**Computed formation energy and transverse speed of sound of crystals that contain hafnium**

We calculate the formation energy and transverse speed of sound of 12 crystals that contain hafnium with SevenNet-0, using SevenNet, and collect the results below.

```json
[
  {"crystal": "BaHf2PbO6 (Amm2)", "formation energy (eV/atom)": -3.0142, "transverse speed of sound (km/s)": 2.89},
  {"crystal": "Hf2NiPtGe2 (R3m)", "formation energy (eV/atom)": -0.8228, "transverse speed of sound (km/s)": 1.62},
  {"crystal": "ZrHfPb2O6 (R3m)", "formation energy (eV/atom)": -2.5389, "transverse speed of sound (km/s)": 2.43},
  {"crystal": "Na8HfO6 (R-3)", "formation energy (eV/atom)": -1.7486, "transverse speed of sound (km/s)": 2.66},
  {"crystal": "Sr2HfTiO6 (Amm2)", "formation energy (eV/atom)": -3.2836, "transverse speed of sound (km/s)": 3.45},
  {"crystal": "HfNb2CN2 (P3m1)", "formation energy (eV/atom)": -1.0513, "transverse speed of sound (km/s)": 3.15},
  {"crystal": "Zr3HfN4 (C2/m)", "formation energy (eV/atom)": -1.7332, "transverse speed of sound (km/s)": 3.37},
  {"crystal": "ZrHfW2Mo2 (Imm2)", "formation energy (eV/atom)": -0.2698, "transverse speed of sound (km/s)": 1.84},
  {"crystal": "KEuHfNbO6 (P4_2/mmc)", "formation energy (eV/atom)": -2.9217, "transverse speed of sound (km/s)": 3.71},
  {"crystal": "HfPtBi (I4mm)", "formation energy (eV/atom)": -0.5524, "transverse speed of sound (km/s)": 1.26},
  {"crystal": "Hf4CN3 (Pm-3m)", "formation energy (eV/atom)": -1.6312, "transverse speed of sound (km/s)": 2.88},
  {"crystal": "BaHf2SnO6 (Pmm2)", "formation energy (eV/atom)": -2.9909, "transverse speed of sound (km/s)": 2.89}
]
```

The formation energy and the transverse speed of sound mostly move in opposite directions across the table. Compare HfNb2CN2 and ZrHfPb2O6. The formation energy of HfNb2CN2 is higher, -1.0513 eV/atom against -2.5389 eV/atom, yet its transverse speed of sound of 3.15 km/s is higher than the 2.43 km/s of ZrHfPb2O6. We see a further exception in Zr3HfN4 versus BaHf2PbO6. The formation energy of Zr3HfN4 is higher (-1.7332 eV/atom against -3.0142 eV/atom for BaHf2PbO6), and still the transverse speed of sound of Zr3HfN4 is higher, at 3.37 km/s against 2.89 km/s. The mean formation energy is -2.7496 eV/atom over the 6 crystals that contain oxygen and -1.0101 eV/atom over the others.